Calculated volume per atom and density for crystals of the Cu3Au type

This table collects calculated volume per atom and density for 9 crystals of the Cu3Au type. The calculations used MEAM and were carried out in LAMMPS 22 Jul 2025.

| crystal | volume per atom (Å³) | density (g/cm³) |
|---|---|---|
| CoNi3 | 10.99 | 8.88 |
| MnCo3 | 11.17 | 8.62 |
| Fe3Ni | 11.74 | 8.00 |
| AlFe3 | 12.29 | 6.57 |
| CoPd3 | 13.62 | 11.53 |
| FePt3 | 14.20 | 18.74 |
| FePd3 | 14.23 | 10.94 |
| CoPt3 | 14.34 | 18.65 |
| AlPt3 | 14.48 | 17.55 |

The volume per atom ranges from 10.99 Å³ for CoNi3 to 14.48 Å³ for AlPt3. Crystals with a higher density tend to have a larger volume per atom as well, though not without exception. The tendency does not hold for CoNi3 and AlFe3. Although CoNi3 has a higher density (8.88 g/cm³ against 6.57 g/cm³), its volume per atom is smaller (10.99 Å³ against 12.29 Å³). FePt3 and AlPt3 also run against the tendency. The density of FePt3 is higher, at 18.74 g/cm³ compared with 17.55 g/cm³, but its volume per atom, 14.20 Å³, is smaller than that of AlPt3 (14.48 Å³). Dividing the mean atomic mass (in u) by the volume per atom (in Å³) gives the density, and a factor of 1.6605 converts it to g/cm³. Averaged over the 3 crystals that contain platinum, the volume per atom is 14.34 Å³. For the rest of the table the mean is 12.34 Å³.